Density, mean nearest-neighbour distance and formation energy for a set of crystals that contain zirconium

The table lists the density, mean nearest-neighbour distance and formation energy of 8 crystals that contain zirconium, calculated with PBE+D3(BJ) in GPAW 26.7.0.

| crystal | density (g/cm³) | mean nearest-neighbour distance (Å) | formation energy (eV/atom) |
|---|---|---|---|
| Zr3VS8 (P2/m) | 3.95 | 2.4868 | −1.4546 |
| ZrHfBr3Cl3 (P-62m) | 4.52 | 2.5803 | −1.7232 |
| ZrCl (R-3m) | 4.78 | 2.6177 | −1.4064 |
| ZrMo3S8 (Pmm2) | 4.86 | 2.4228 | −1.0612 |
| ZrSnN2Cl2 (C2/m) | 4.91 | 2.3110 | −1.0933 |
| ZrSn4TeSe9 (P3m1) | 6.04 | 2.7332 | −0.5334 |
| ZrHf4TeSe9 (P3m1) | 7.38 | 2.6849 | −1.2858 |
| ZrPt4Se10 (P-3m1) | 8.86 | 2.5555 | −0.5642 |

Crystals with a higher density mostly have a higher formation energy as well. Compare ZrHf4TeSe9 with ZrMo3S8: the density is 7.38 g/cm³ and 4.86 g/cm³, so ZrHf4TeSe9 has the higher density. The formation energy of ZrHf4TeSe9 (−1.2858 eV/atom) is nevertheless lower than that of ZrMo3S8 (−1.0612 eV/atom). The 3 crystals that contain selenium have a mean formation energy of −0.7945 eV/atom. The others have a mean of −1.3477 eV/atom. In the table, ZrSn4TeSe9 has the highest formation energy, at −0.5334 eV/atom, and ZrHfBr3Cl3 has the lowest formation energy, at −1.7232 eV/atom.